## Computed band gaps in crystals that contain zinc

This table gives calculated values of the band gaps for 19 crystals that contain zinc. The calculations used HSE06@PBE as implemented in GPAW. The crystal structures had been relaxed with PBE+D3(BJ) before these calculations. The mean atomic mass in the table is not a result of the calculations but follows directly from the chemical formula.

| crystal | mean atomic mass (u) | band gap (eV) |
|---|---|---|
| ZnPO3 (R3) | 28.9 | 3.032 |
| MgZnO2 (Pmma) | 30.4 | 3.277 |
| Mg2ZnCl6 (C2/m) | 36.3 | 6.052 |
| ZnPS3 (C2/m) | 38.5 | 3.169 |
| MgZnCl4 (P2/m) | 38.6 | 5.818 |
| ZnO (P4_2/mnm) | 40.7 | 2.536 |
| ZnO (P6_3/mmc) | 40.7 | 2.368 |
| ZnCl2 (I-42d) | 45.4 | 5.427 |
| ZnI2O6 (P3) | 46.1 | 4.272 |
| MgZnSn2O4 (I4mm) | 48.9 | 2.279 |
| ZnSnO2 (I4mm) | 54.0 | 2.050 |
| ZnSnO2 (P4/nmm) | 54.0 | 1.897 |
| ZnSnS3 (P3m1) | 56.1 | 1.402 |
| ZnSn5O6 (P4mm) | 62.9 | 0.990 |
| Zn2PI (R3m) | 72.2 | 1.780 |
| ZnSe (wurtzite) | 72.2 | 2.370 |
| ZnPb3O4 (P4mm) | 93.9 | 2.347 |
| MgZnI4 (P2/m) | 99.5 | 2.877 |
| ZnPbI4 (P3m1) | 130.0 | 1.976 |

On the whole, the crystals whose band gap is larger are those whose mean atomic mass is lower. MgZnI4 and ZnSnO2 (P4/nmm) go against this tendency. The band gap of MgZnI4 is larger (2.877 eV against 1.897 eV), while its mean atomic mass is higher: 99.5 u against 54.0 u. The same holds for MgZnCl4 and ZnPO3: although MgZnCl4 has a larger band gap, 5.818 eV compared with 3.032 eV, its mean atomic mass (38.6 u) is higher than that of ZnPO3 (28.9 u). The band gap does not settle the mean atomic mass, as ZnO (P6_3/mmc) and ZnPb3O4 show. Their band gap is close (2.368 eV against 2.347 eV), while their mean atomic mass is 40.7 u against 93.9 u. Among these crystals, the band gap is largest for Mg2ZnCl6 and smallest for ZnSn5O6, at 6.052 eV and 0.990 eV respectively.